**Calculated degree of spin polarisation near the Fermi level and maximum atomic spin moment of crystals of two elements**

The table summarizes WC results from FLEUR MaX-R8.1 for the degree of spin polarisation near the Fermi level and maximum atomic spin moment of 15 crystals of two elements. The geometries were taken from an earlier relaxation carried out with PBEsol.

```json
[
  {"crystal": "NbFe2", "structure": "cubic Laves", "degree of spin polarisation (%)": 1, "max. spin moment of an atom (μB)": 0.96},
  {"crystal": "Fe3Co", "structure": "Cmmm", "degree of spin polarisation (%)": 1, "max. spin moment of an atom (μB)": 2.39},
  {"crystal": "Cr3Si", "structure": "Fm-3m", "degree of spin polarisation (%)": 2, "max. spin moment of an atom (μB)": 0.55},
  {"crystal": "GdRh5", "structure": "P6/mmm", "degree of spin polarisation (%)": 3, "max. spin moment of an atom (μB)": 6.94},
  {"crystal": "Co2Rh", "structure": "P-3m1", "degree of spin polarisation (%)": 6, "max. spin moment of an atom (μB)": 1.70},
  {"crystal": "CoW5", "structure": "Cmmm", "degree of spin polarisation (%)": 18, "max. spin moment of an atom (μB)": 1.28},
  {"crystal": "Ni3Ru5", "structure": "Im-3m", "degree of spin polarisation (%)": 20, "max. spin moment of an atom (μB)": 0.40},
  {"crystal": "FeSn", "structure": "P6/mmm", "degree of spin polarisation (%)": 24, "max. spin moment of an atom (μB)": 1.74},
  {"crystal": "MoO2", "structure": "P4_2/mnm", "degree of spin polarisation (%)": 32, "max. spin moment of an atom (μB)": 1.35},
  {"crystal": "TiCo3", "structure": "Cu3Au type", "degree of spin polarisation (%)": 35, "max. spin moment of an atom (μB)": 0.90},
  {"crystal": "TiAu2", "structure": "I4/mmm", "degree of spin polarisation (%)": 36, "max. spin moment of an atom (μB)": 0.25},
  {"crystal": "Mn3Ge", "structure": "Cu3Au type", "degree of spin polarisation (%)": 63, "max. spin moment of an atom (μB)": 1.66},
  {"crystal": "CoCu", "structure": "CsCl type", "degree of spin polarisation (%)": 67, "max. spin moment of an atom (μB)": 1.45},
  {"crystal": "Ni3Pd", "structure": "Cu3Au type", "degree of spin polarisation (%)": 76, "max. spin moment of an atom (μB)": 0.73},
  {"crystal": "PrPt3", "structure": "Cu3Au type", "degree of spin polarisation (%)": 85, "max. spin moment of an atom (μB)": 1.59}
]
```

The maximum atomic spin moment does not follow the degree of spin polarisation near the Fermi level in any clear way across this set. Splitting the table helps here: the 3 crystals that contain iron average 9 % in degree of spin polarisation near the Fermi level, the remaining ones 37 %.